**Mean nearest-neighbour distance and surface energy of films with (010) faces**

Below are 16 films with (010) faces with their mean nearest-neighbour distance and surface energy, all computed with PET-OMAD-S using UPET.

| crystal | crystal structure | film | mean nearest-neighbour distance (Å) | surface energy (J/m²) |
|---|---|---|---|---|
| LiB2C4(010) | Amm2 | 7.9 Å | 1.55 | 3.792 |
| W5Mo(010) | Cmmm | 9.0 Å | 2.66 | 3.396 |
| RhIr3(010) | C2/m | 8.1 Å | 2.59 | 3.086 |
| TaW(010) | Cmmm | 4.6 Å | 2.66 | 2.899 |
| ZrTiSi2(010) | P2_1/m | 5.6 Å | 2.49 | 2.018 |
| ZrTiC2(010) | Pmmn | 6.8 Å | 2.18 | 1.808 |
| Ti2CN(010) | Pmmn | 4.2 Å | 2.02 | 1.774 |
| HfTaNbC3(010) | Imm2 | 9.0 Å | 2.17 | 1.685 |
| NbWO4(010) | Cmmm | 10.7 Å | 1.96 | 1.374 |
| Al2RuN3(010) | Pmmn | 6.2 Å | 2.01 | 1.197 |
| SiGeO4(010) | Cmmm | 9.3 Å | 1.80 | 1.193 |
| AlGaTlP3(010) | Imm2 | 8.0 Å | 2.39 | 0.754 |
| Ge2Sn3Pb(010) | Imm2 | 13.4 Å | 2.72 | 0.724 |
| GaInS3(010) | Cc | 13.3 Å | 2.28 | 0.458 |
| Bi3SbTe5Se(010) | Cm | 4.3 Å | 2.78 | 0.277 |
| MgPbS2(010) | Pmmn | 11.4 Å | 2.61 | 0.170 |

No pattern connecting surface energy and mean nearest-neighbour distance emerges from this table. No crystal in the table exceeds LiB2C4(010) in surface energy (3.792 J/m²), and none falls below MgPbS2(010) (0.170 J/m²).